The table lists density of states near the Fermi level and work function for 18 films with (100) faces. We compute all values with PBE in GPAW 26.7.0. We take structures that were relaxed beforehand with PBEsol, not with the method of these calculations.

```
crystal        crystal structure                     film  DOS within 0.2 eV of the Fermi level (states/eV per atom)  work function (eV)
NiPtSi2(100)              Pmn2_1                    7.0 Å                                                       0.41               4.842
NiPdGe2(100)              Pmn2_1                    7.0 Å                                                       0.46               4.514
WMoSi4(100)                 C2/m                   11.7 Å                                                       0.40               4.458
TiCoSi(100)                 Pnma                   12.1 Å                                                       0.90               4.804
Al2CoCu(100)              Pmn2_1                    8.2 Å                                                       0.37               4.571
Mn2RuGe(100)                Ama2                    4.1 Å                                                       1.00               4.575
TiAl2Cu(100)              Pmn2_1                    8.2 Å                                                       0.73               4.300
CoB(100)                    Pnma                    7.6 Å                                                       0.68               4.355
TiPtSi2(100)              Pmn2_1                    8.1 Å                                                       0.48               4.417
Cu2AgSn(100)                   –   9 Å, Sn at the surface                                                       0.30               4.476
AlCu(100)                   C2/m                   10.8 Å                                                       0.30               3.950
CaLi2(100)                I4/mmm                    9.5 Å                                                       0.83               2.987
OsB2(100)                   Pmmn                    4.3 Å                                                       0.36               5.016
TiSe(100)                      –  10 Å, Se at the surface                                                       0.80               4.672
W4Mo(100)                      –   13 Å, W at the surface                                                       0.73               4.336
TiGa3(100)                     –   8 Å, Ga at the surface                                                       0.72               4.344
Zr3Cu2Rh(100)               Cmmm                    9.1 Å                                                       1.16               3.706
HfCo2Si2(100)             I4/mmm                    3.7 Å                                                       0.83               4.679
```

For this set, knowing the density of states near the Fermi level tells us little about the work function. For the work function, OsB2(100) leads the table with 5.016 eV, and CaLi2(100) comes last with 2.987 eV.